Below you'll find formation energies for 14 crystals that contain nitrogen. These are calculated values (PET-OMAD-S, run in UPET). The mean atomic mass doesn't come out of the calculations at all. It is fixed by the formula.

| crystal | structure | mean atomic mass (u) | formation energy (eV/atom) |
|---|---|---|---|
| GaN | WC type | 42 | 0.2657 |
| In8As4P3N | R3m | 83 | -0.1051 |
| Al2Ga2SbN3 | Pm | 45 | -0.4764 |
| AlInGe4N2 | P-6m2 | 58 | 0.2401 |
| Zn3MoN4 | Pmn2_1 | 44 | -0.3119 |
| GaInN2 | C2/m | 53 | 0.0563 |
| Ta5N6 | P6_3/mcm | 90 | -1.3511 |
| Mg7GeN6 | Ibam | 23 | -0.7075 |
| YN | NiAs type | 51 | -1.5181 |
| LaIn2N3 | P-3m1 | 68 | -0.2865 |
| AlGa2Bi2N5 | I-4m2 | 65 | -0.0439 |
| Al7InN8 | P3m1 | 26 | -1.2611 |
| YGa3In2N6 | P31m | 51 | -0.4756 |
| Y2Sc3InN6 | Cm | 43 | -1.5951 |

In this set, knowing the formation energy doesn't tell you much about the mean atomic mass. The formation energy ranges from -1.5951 eV/atom for Y2Sc3InN6 up to 0.2657 eV/atom for GaN.